# Films with (100) faces that contain phosphorus: surface energy and mean nearest-neighbour distance

Below are PBEsol results for 12 films with (100) faces that contain phosphorus. The calculations were run in GPAW 26.7.0 and give the surface energy and mean nearest-neighbour distance of each crystal.

\begin{tabular}{lrrrr}
\hline
crystal & crystal structure & film & surface energy (J/m²) & mean nearest-neighbour distance (Å) \\
\hline
AlBP2(100) & C2/m & 11.7 Å & 0.79 & 2.0059 \\
Al2BAsP2(100) & I-4m2 & 5.5 Å & 0.96 & 2.1993 \\
In2BAsP2(100) & I-4m2 & 3.8 Å & 0.46 & 2.2168 \\
In2CuPS2(100) & I-4m2 & 6.0 Å & 0.66 & 2.3751 \\
Al2InP3(100) & I-4m2 & 5.9 Å & 0.95 & 2.3904 \\
Al2InAsP2(100) & Imm2 & 6.0 Å & 0.87 & 2.3953 \\
MoP2(100) & C2/m & 11.1 Å & 1.73 & 2.3958 \\
Nb2AsP(100) & Pmm2 & 11.8 Å & 2.62 & 2.5128 \\
TaAsP(100) & C2/m & 15.9 Å & 1.83 & 2.5405 \\
In3AsP2(100) & I4/mmm & 3.9 Å & 0.57 & 2.5686 \\
SrSnP(100) & P4/nmm & 4.3 Å & 0.73 & 2.5887 \\
In3SbP2(100) & I-4m2 & 6.5 Å & 0.60 & 2.5893 \\
\hline
\end{tabular}

Surface energy and mean nearest-neighbour distance show no clear relation in this table. Of all crystals listed, In3SbP2(100) has the largest mean nearest-neighbour distance (2.5893 Å). AlBP2(100) has the smallest mean nearest-neighbour distance (2.0059 Å).